Using PBEsol as implemented in CP2K, the band gaps were computed for 8 crystals of space group P-42m. The table summarizes these values. Structural relaxation was done separately, with PBE, before the properties were calculated. The mean atomic mass is not a result of the calculations. It follows directly from the chemical formula.

```
crystal	mean atomic mass (u)	band gap (eV)
ZrHf2TiO8	52	3.323
ScAlGa2N4	33	2.290
ScAlB2N4	19	2.009
Y2ScAlN4	38	0.768
Zn2CdHgS4	72	0.718
Zr3HfSe8	90	0.353
Zn2CdHgTe4	119	0.168
Li6WSiTe8	80	0.000
```

In general, the band gap is smaller where the mean atomic mass is higher, with some exceptions. The comparison of ZrHf2TiO8 with ScAlB2N4 runs against this pattern. Although ZrHf2TiO8 has a higher mean atomic mass (52 u versus 19 u), its band gap of 3.323 eV is larger than that of ScAlB2N4 (2.009 eV).